This table summarizes calculated values of maximum shift of a host atom, density of states near the Fermi level and defect formation energy for 12 silicon vacancies. Each value comes from PBE, as implemented in GPAW 26.7.0.

| crystal | crystal structure | defect | max. shift of a host atom (Å) | DOS within 0.4 eV of the Fermi level (states/eV per atom) | defect formation energy (eV) |
|---|---|---|---|---|---|
| Si2C | Imm2 | Si vacancy (next to 2 C), cell of 29 atoms | 0.528 | 0.038 | 0.3 |
| SiGe7 | Cm | Si vacancy, cell of 31 atoms | 0.413 | 0.146 | 2.0 |
| Si3Ge3C2 | P3m1 | Si vacancy (site 1 of 3), cell of 31 atoms | 0.325 | 0.188 | 2.1 |
| Si6Ge5C | P3m1 | Si vacancy (site 3 of 6), cell of 35 atoms | 0.351 | 0.197 | 2.1 |
| CaSi2 | R-3m | Si vacancy (site 2 of 2), cell of 23 atoms | 0.131 | 0.261 | 2.3 |
| SiGePbC | R3m | Si vacancy, cell of 27 atoms | 2.359 | 0.294 | 0.9 |
| TaSiC2 | P3m1 | Si vacancy (site 1 of 3), cell of 35 atoms | 0.430 | 0.326 | 3.3 |
| W3MoSi7Ge | I4mm | Si vacancy (next to 1 Ge, 4 Si and 5 W), cell of 23 atoms | 0.170 | 0.336 | 2.5 |
| W3MoSi8 | Pmmm | Si vacancy (next to 2 Mo, 5 Si and 3 W), cell of 23 atoms | 0.124 | 0.372 | 2.7 |
| Ta2W2Si7Ge | Imm2 | Si vacancy (site 2 of 7), cell of 23 atoms | 0.107 | 0.378 | 2.9 |
| TiCoSi2Ge2 | R3m | Si vacancy (10-fold site), cell of 23 atoms | 0.545 | 0.452 | 1.7 |
| CoSi2 | fluorite | Si vacancy, cell of 23 atoms | 0.014 | 0.457 | 2.4 |

A larger maximum shift of a host atom generally goes along with a lower defect formation energy in this set. Not every pair follows this pattern. Although the Si vacancy in TaSiC2 has a larger maximum shift of a host atom than the Si vacancy in CaSi2, 0.430 Å versus 0.131 Å, its defect formation energy of 3.3 eV is higher than that of the Si vacancy in CaSi2, which is 2.3 eV. Throughout, the defects are neutral, and the energies assume that atoms are exchanged with the pure elements.